**Calculated surface energy and mean nearest-neighbour distance of films with (111) faces**

Using VASP at the PBE level, we obtained the surface energy and mean nearest-neighbour distance of 12 films with (111) faces, as listed below.

```
crystal     crystal structure    film  surface energy (J/m²)  mean nearest-neighbour distance (Å)
YB6(111)                Pm-3m   7.1 Å                    1.4                                 1.80
Rh(111)                   fcc   4.4 Å                    2.0                                 2.65
AuBi2(111)           fluorite  16.4 Å                    0.4                                 3.06
Co(111)                 Fd-3m   5.6 Å                    2.4                                 2.35
Ru(111)                   fcc  15.4 Å                    2.3                                 2.64
In(111)                   bcc   8.8 Å                    0.3                                 3.24
Ag3Pd(111)         Cu3Au type   7.1 Å                    0.8                                 2.86
Pd(111)                   fcc   6.8 Å                    1.3                                 2.79
Cu(111)                   fcc  16.8 Å                    1.3                                 2.56
Mo(111)                   bcc   4.6 Å                    3.0                                 2.47
Pd3Sn(111)         Cu3Au type   4.7 Å                    1.1                                 2.80
Al(111)                   fcc   7.0 Å                    0.8                                 2.85
```

Crystals with a higher surface energy tend to have a smaller mean nearest-neighbour distance. For Rh(111) and Cu(111), the trend does not hold: the surface energy is 2.0 J/m² for Rh(111) and 1.3 J/m² for Cu(111), whereas the mean nearest-neighbour distance is 2.65 Å and 2.56 Å, respectively, so the mean nearest-neighbour distance of Rh(111) is larger.

Likewise, Ru(111) shows a higher surface energy than YB6(111) (2.3 J/m² and 1.4 J/m², respectively) but a mean nearest-neighbour distance that is larger (2.64 Å against 1.80 Å). Among the crystals listed, the highest surface energy is found for Mo(111), at 3.0 J/m², while In(111) has the lowest, at 0.3 J/m².